Calculated maximum zone-centre phonon frequency without LO shift, bulk modulus and mean nearest-neighbour distance of crystals of space group Pmmm

For 14 crystals of space group Pmmm, the maximum zone-centre phonon frequency without LO shift, bulk modulus and mean nearest-neighbour distance given here were calculated with PET-OMat-S, using UPET 0.3.1. The mean atomic mass is included for reference. It is derived from the composition, not calculated.

```
crystal	mean atomic mass (u)	max. phonon at Γ, no LO shift (cm⁻¹)	bulk modulus (GPa)	mean nearest-neighbour distance (Å)
ScCrH2	24.74	1442	79.8	1.8128
TaV3O8	38.48	832	219.3	1.9481
Mn3Co3Ni2N2	48.70	687	125.4	2.0193
Zr5TiN6	49.00	536	238.1	2.2523
Ti3VSi4	38.36	398	139.5	2.5774
TiAlCoMo	57.43	383	163.0	2.5841
TaNbAl12W2	60.33	369	131.2	2.7110
Nb3Al5	51.70	352	131.6	2.7505
W2SiGe	117.10	318	197.4	2.5871
MgSnS2	51.78	304	61.5	2.6914
HfTaGa4	106.39	242	105.3	2.6480
CoNiPtRu	103.44	231	208.9	2.5897
PtRu5	116.74	219	284.1	2.6563
NbCoRhRu	88.95	213	232.9	2.6900
```

Of all entries, the mean nearest-neighbour distance is largest for Nb3Al5 and smallest for ScCrH2, the values being 2.7505 Å and 1.8128 Å respectively. The mean nearest-neighbour distance and the maximum zone-centre phonon frequency without LO shift tend to move in opposite directions: where the mean nearest-neighbour distance is larger, the maximum zone-centre phonon frequency without LO shift is mostly lower. The tendency does not hold for TaNbAl12W2 and CoNiPtRu. With a mean nearest-neighbour distance of 2.7110 Å, TaNbAl12W2 exceeds CoNiPtRu (2.5897 Å) in this respect, but its maximum zone-centre phonon frequency without LO shift of 369 cm⁻¹ is higher than that of CoNiPtRu, which is 231 cm⁻¹.